Lattice parameters a for a set of crystals with the Heusler structure that contain platinum

For 13 crystals with the Heusler structure that contain platinum, the lattice parameters a were calculated with MACE-MPA-0, using MACE. The values are collected below. Mean atomic masses are given for comparison. They follow from the formula and are not an output of the calculations.

```
crystal	a (Å)	mean atomic mass (u)
ZnCuPt2	6.0910	129.77
FeCoPt2	6.0829	126.23
MnGaPt2	6.2287	128.71
FePd2Pt	6.2389	115.94
AlCu2Pt	6.0044	87.29
LiTiPt2	6.1547	111.24
Al2PtIr	6.0928	110.32
LiSc2Pt	6.6223	72.98
TiZn2Pt	6.1759	93.43
TiZnPt2	6.2534	125.85
FeNi2Pt	5.8765	92.08
LiIn2Pt	6.6138	107.92
Al2CoPt	5.9424	76.99
```

The largest lattice parameter a in the set belongs to LiSc2Pt at 6.6223 Å, the smallest to FeNi2Pt at 5.8765 Å. The mean atomic masses do not follow the lattice parameters a in any clear way in these data. Averaged over the 3 crystals that contain lithium, the lattice parameter a is 6.4636 Å. Over the rest it is 6.0987 Å.